This memo reports Debye temperature and longitudinal speed of sound for 18 crystals that contain antimony. All values come from PET-OMAD-S+D3(BJ) calculations in UPET 0.3.1.

| crystal | elastic Debye temperature (K) | longitudinal speed of sound (km/s) |
|---|---|---|
| Ga2In2SbAsP2 (Cm) | 259.9 | 4.32 |
| GaInSb2 (Ima2) | 211.8 | 3.71 |
| In5SbAs2P2 (I-4m2) | 233.4 | 4.09 |
| GaAlSb2 (I-42d) | 258.1 | 4.27 |
| Al8Sb6AsP (Amm2) | 298.3 | 4.89 |
| In2SbAs (P-4m2) | 209.1 | 3.75 |
| In6SbAs4P (Pm) | 225.6 | 3.96 |
| Al4SbAs3 (R3m) | 330.3 | 5.24 |
| SbAsTe2Se (P2_1/m) | 201.9 | 3.45 |
| In6SbAs2P3 (P31m) | 236.4 | 4.15 |
| Al3GaSbAs2P (Pm) | 339.8 | 5.31 |
| Ga6SbAsP4 (Cm) | 354.4 | 5.21 |
| AlIn2Sb3 (C222_1) | 210.5 | 3.77 |
| Al6SbAsP4 (Cm) | 419.6 | 6.46 |
| Ga2SbAs (P-4m2) | 278.8 | 4.35 |
| GaSb (zinc blende) | 234.5 | 3.90 |
| Li2BiSbO6 (R3) | 327.4 | 4.34 |
| In4SbAs2P (P-42m) | 227.3 | 3.98 |

The Debye temperature ranges from 201.9 K for SbAsTe2Se up to 419.6 K for Al6SbAsP4. A higher longitudinal speed of sound usually goes with a higher Debye temperature in this set. The trend fails for In4SbAs2P against GaSb: In4SbAs2P leads in longitudinal speed of sound (3.98 km/s against 3.90 km/s), but its Debye temperature is lower (227.3 K against 234.5 K). Averaged over the 8 crystals that contain indium, the Debye temperature is 226.8 K. The other crystals average 304.3 K.